**Computed mean nearest-neighbour distance, density of states near the Fermi level and surface energy of selected films with (010) faces**

Below are the mean nearest-neighbour distance, density of states near the Fermi level and surface energy of 8 films with (010) faces. All values were calculated with r2SCAN in the unnamed plane-wave code.

<table>
<tr><th>crystal</th><th>crystal structure</th><th>film</th><th>mean nearest-neighbour distance (Å)</th><th>DOS within 0.2 eV of the Fermi level (states/eV per atom)</th><th>surface energy (J/m²)</th></tr>
<tr><td>W3Mo2(010)</td><td>Fmmm</td><td>6.7 Å</td><td>2.6776</td><td>0.8</td><td>3.4</td></tr>
<tr><td>Ta3WMo2(010)</td><td>Amm2</td><td>4.8 Å</td><td>2.5362</td><td>1.0</td><td>3.3</td></tr>
<tr><td>TaNb(010)</td><td>Cmmm</td><td>9.3 Å</td><td>2.7716</td><td>1.3</td><td>2.4</td></tr>
<tr><td>TaNbAl6(010)</td><td>C2/m</td><td>5.7 Å</td><td>2.6966</td><td>0.5</td><td>2.2</td></tr>
<tr><td>Ni2SiGe(010)</td><td>Pmc2_1</td><td>17.2 Å</td><td>2.2818</td><td>0.4</td><td>2.2</td></tr>
<tr><td>Ti5Nb(010)</td><td>Cm</td><td>4.3 Å</td><td>2.6691</td><td>1.5</td><td>2.1</td></tr>
<tr><td>NiPdSi2(010)</td><td>Pmn2_1</td><td>16.1 Å</td><td>2.3341</td><td>0.4</td><td>1.8</td></tr>
<tr><td>ZrTiNbN3(010)</td><td>Imm2</td><td>8.8 Å</td><td>2.1418</td><td>0.4</td><td>1.5</td></tr>
</table>

Crystals with a higher density of states near the Fermi level mostly have a larger mean nearest-neighbour distance as well. Ta3WMo2(010) goes against this tendency: its density of states near the Fermi level is higher than that of TaNbAl6(010) (1.0 states/eV per atom against 0.5 states/eV per atom), yet its mean nearest-neighbour distance is smaller (2.5362 Å against 2.6966 Å).